### Density and formation energy for crystals of space group P4/mmm

Here we look at 18 crystals of space group P4/mmm. Their density and formation energy were calculated with r2SCAN+rVV10, using VASP 6.6.1, and are collected in the table.

| crystal | density (g/cm³) | formation energy (eV/atom) |
|---|---|---|
| HfTaC2 | 13.6 | -0.9849 |
| LaPbBi2 | 10.3 | -0.6218 |
| NiMo | 10.0 | 0.0585 |
| HfTiPb2O6 | 9.4 | -2.7622 |
| SnPb | 8.9 | 0.1439 |
| MnGa | 7.7 | -0.2432 |
| VWSi4 | 7.4 | -0.3842 |
| Ba2HfTiO6 | 7.3 | -3.6702 |
| TiTaSi2 | 7.1 | -0.2846 |
| Cd2TeSe | 7.1 | -0.4797 |
| SbAs | 6.6 | 0.2016 |
| Sn2TeSe | 6.3 | -0.3327 |
| Ge2TeSe | 6.0 | -0.0607 |
| NaScSn2O6 | 5.3 | -2.1406 |
| YAlAs2 | 5.0 | -0.8671 |
| SrMgTe2 | 4.7 | -1.3728 |
| ScAlAs2 | 4.7 | -0.8645 |
| Al2Cu | 4.1 | -0.0290 |

Of the crystals in the table, HfTaC2 has the highest density, 13.6 g/cm³, and Al2Cu the lowest, 4.1 g/cm³. The formation energy does not follow the density in any clear way for these crystals. The 3 crystals that contain hafnium have a mean density of 10.1 g/cm³. The others have a mean of 6.7 g/cm³. It is worth remembering that calculations like these do not show which of the crystals can be made. Some exist only on paper.